The 16 crystals that contain sulfur in the table were treated with PBEsol+D3(BJ) in SIESTA 5.4.2, and their effective hole mass, effective electron mass and mean nearest-neighbour distance are given as calculated.

```
crystal     structure  hole mass (mₑ)  electron mass (mₑ)  mean nearest-neighbour distance (Å)
SnS2            Fd-3m            0.71               0.359                                 2.57
Mg2Hg2Se3S       Fmm2            0.25               0.103                                 2.51
Zn7Se3S4          R3m            0.39               0.145                                 2.32
In2SeS          P-3m1            0.17               0.087                                 2.59
Cd3HgSe2S2       Pmm2            0.16               0.055                                 2.54
In2SeS            R3m            0.15               0.081                                 2.59
KLaS2            R-3m            0.70               0.571                                 2.94
Zn3Cd3Te5S       P3m1            0.23               0.099                                 2.61
Zn5SeS4         I-4m2            0.38               0.167                                 2.33
CaS         rock salt            0.45               0.366                                 2.79
CaMgS2         P4/mmm            0.43               0.327                                 2.69
Li2S           rutile            0.82               0.467                                 2.30
Mg2Hg2SeS3       Fmm2            0.33               0.137                                 2.48
Zn4TeSeS2       P-42m            0.27               0.140                                 2.39
Zn2CdHgS4        P3m1            0.45               0.122                                 2.38
Zn4Te2SeS       P-42m            0.22               0.110                                 2.44
```

No crystal in the table exceeds KLaS2 in mean nearest-neighbour distance, at 2.94 Å, and none falls below Li2S, at 2.30 Å. Across the table, the effective hole mass varies without evident dependence on the mean nearest-neighbour distance.